# Effective electron mass and band gap of crystals that contain fluorine

Below are effective electron mass and band gap of 9 crystals that contain fluorine. None of the values is measured. They were computed in Quantum ESPRESSO 7.5 with r2SCAN. Before these calculations, each structure was relaxed with PBE. The mean atomic mass is not a calculated result. It follows from the formula.

```
crystal                    electron mass (mₑ)  mean atomic mass (u)  band gap (eV)
H4NF (P6_3mc)                            0.63                  6.17           6.53
MgZnF4 (Cmmm)                            0.52                 27.61           5.80
MgF2 (rutile)                            0.53                 20.77           7.79
RbCdF3 (cubic perovskite)                0.44                 50.97           3.77
Ba2LiAgF6 (Fm-3m)                        0.52                 50.35           3.29
ZnF2 (rutile)                            0.45                 34.46           4.44
BaCdF4 (P4/mmm)                          0.52                 54.29           4.34
PH4F (P6_3mc)                            0.55                  9.00           6.01
BaLiF3 (cubic perovskite)                0.60                 40.25           7.38
```

No crystal here exceeds MgF2 in band gap, at 7.79 eV. None falls below Ba2LiAgF6, at 3.29 eV. The trend is positive. A larger band gap usually comes with a larger effective electron mass.

MgF2 goes against this trend. Its band gap is larger than that of H4NF, 7.79 eV against 6.53 eV. Yet its effective electron mass is smaller, 0.53 mₑ against 0.63 mₑ. The tendency also breaks for ZnF2 and Ba2LiAgF6. ZnF2 leads in band gap with 4.44 eV to 3.29 eV. Its effective electron mass of 0.45 mₑ is nonetheless smaller than the 0.52 mₑ found for Ba2LiAgF6.